### Crystals of space group P3m1: elastic constant C12 and elastic constant C13

Calculated values, MACE-MPA-0 in MACE 0.3.16: elastic constant C12 and elastic constant C13 for 13 crystals of space group P3m1, one row per crystal.

```
crystal       C12 (GPa)  C13 (GPa)
AlIn2Bi3          26.41         24
Hg2SbBr           44.39         28
NiAuSnSb          75.25         58
MgZn2GeO4         84.14         57
Al5InSbN5         96.19         71
AlNiRh           110.40        106
CoCuPd           121.65         93
ScInO3           139.20         79
TaNbN            171.48        207
WMoN2            201.03        127
CoRuMo2          237.74        160
TaNbC2           261.82        229
Ni2Ir5Si2Ge2     299.94        173
```

Ni2Ir5Si2Ge2 has the highest elastic constant C12 in the table (299.94 GPa), and AlIn2Bi3 has the lowest elastic constant C12 (26.41 GPa). As a rough rule, a higher elastic constant C13 comes with a higher elastic constant C12 in these crystals. One exception is AlNiRh: its elastic constant C13 is higher than that of ScInO3 (106 GPa against 79 GPa), yet its elastic constant C12 is lower (110.40 GPa against 139.20 GPa). Averaged over the 3 crystals that contain antimony, the elastic constant C12 is 71.94 GPa. For the rest it is 165.38 GPa.